Calculated density and mean nearest-neighbour distance of crystals of four elements

Using VASP with PBE, the density and mean nearest-neighbour distance were computed for 20 crystals of four elements. The table below summarises the results. Unlike the other columns, the mean atomic mass was taken from the formula rather than calculated.

```
crystal              mean atomic mass (u)  density (g/cm³)  mean nearest-neighbour distance (Å)
Sc2Al3BN6 (Cm)                         22            3.388                               1.8291
Al6GaSbAs6 (R3m)                       57            3.891                               2.4935
Cs2TlSbBr6 (Fm-3m)                    107            4.153                               3.1363
Na2ScTa2O8 (P4/mmm)                    45            4.845                               2.2202
Ga5AsP2N2 (Cm)                         51            4.951                               2.1244
BaAl4PbTe8 (P422)                     105            5.040                               2.7847
Cs2TlAuBr6 (Fm-3m)                    115            5.217                               3.0001
Ag5PS4I2 (Amm2)                        79            5.265                               2.3992
Sc2ZrHfO7 (Cmc2_1)                     43            5.368                               2.0313
In2Ag2TeSe3 (Fmm2)                    101            5.539                               2.6785
ScInCdO4 (Imma)                        48            5.701                               2.1683
MgHg2Te2Se (I-4m2)                    127            6.183                               2.7787
Ge4Bi3SbTe10 (Pm)                     129            6.331                               2.8706
TaSi2BiO8 (I-4m2)                      48            6.717                               1.7488
Zn2Co6BN (P4/mmm)                      51            7.972                               2.0106
In4Ni6AgPd (Pmm2)                      85            8.358                               2.5690
TaVSiGe (Pmmm)                         83            9.116                               2.5495
Ta3VCr2C6 (P3)                         64            9.864                               2.0222
In2Co2AgAu (P-6m2)                    109           10.454                               2.6235
YOs2ReSi2 (Cmmm)                      119           11.900                               2.5749
```

The table showed a tendency for the mean nearest-neighbour distance to be larger in crystals where the mean atomic mass was higher. This tendency did not hold for MgHg2Te2Se and Cs2TlSbBr6. Although MgHg2Te2Se had the higher mean atomic mass (127 u against 107 u), its mean nearest-neighbour distance of 2.7787 Å was smaller than the 3.1363 Å of Cs2TlSbBr6. A further exception was Ta3VCr2C6: its mean atomic mass of 64 u was higher than that of Na2ScTa2O8 (45 u), yet its mean nearest-neighbour distance (2.0222 Å) was smaller than the 2.2202 Å found for Na2ScTa2O8. The largest mean nearest-neighbour distance in the table was that of Cs2TlSbBr6 (3.1363 Å), and the smallest was that of TaSi2BiO8 (1.7488 Å).